For 12 crystals of space group I4/mmm that contain selenium, the table reports formation energy and density as obtained from calculations with r2SCAN. These calculations were carried out in VASP. The mean atomic mass requires no calculation beyond the formula of each crystal.

| crystal | formation energy (eV/atom) | mean atomic mass (u) | density (g/cm³) |
|---|---|---|---|
| TlCu2Se2 | -0.324 | 97.9 | 7.635 |
| Sn5Te4Se | -0.278 | 118.3 | 6.268 |
| Ge5Te4Se | -0.014 | 95.3 | 6.144 |
| SnPb2TeSe2 | -0.525 | 136.4 | 7.447 |
| P2SeO2 | -0.168 | 34.6 | 4.541 |
| Pb4TeSe2S | -0.607 | 143.3 | 7.865 |
| CaSe2 | -1.355 | 66.0 | 3.959 |
| Cd3PbSe2S2 | -0.643 | 95.8 | 6.837 |
| GaSe | -0.428 | 74.3 | 6.043 |
| Hg5Te4Se | -0.054 | 159.2 | 9.595 |
| Cd3Te2Se | -0.458 | 111.9 | 6.962 |
| ZnSn4Se5 | -0.409 | 93.5 | 5.783 |

The data show a tendency for the mean atomic mass and the density to move together. A crystal with a higher mean atomic mass mostly has a higher density. A counterexample is found in Sn5Te4Se and TlCu2Se2. With 118.3 u against 97.9 u, Sn5Te4Se has the higher mean atomic mass. With 6.268 g/cm³ against 7.635 g/cm³, its density is still lower than that of TlCu2Se2.

Sn5Te4Se is less dense than TlCu2Se2 despite its heavier atoms. The explanation lies entirely in atomic volume. The volume per atom is 31.3 Å³ for Sn5Te4Se and 21.3 Å³ for TlCu2Se2. Of the crystals listed, Hg5Te4Se has the highest density, at 9.595 g/cm³. The lowest density belongs to CaSe2, at 3.959 g/cm³.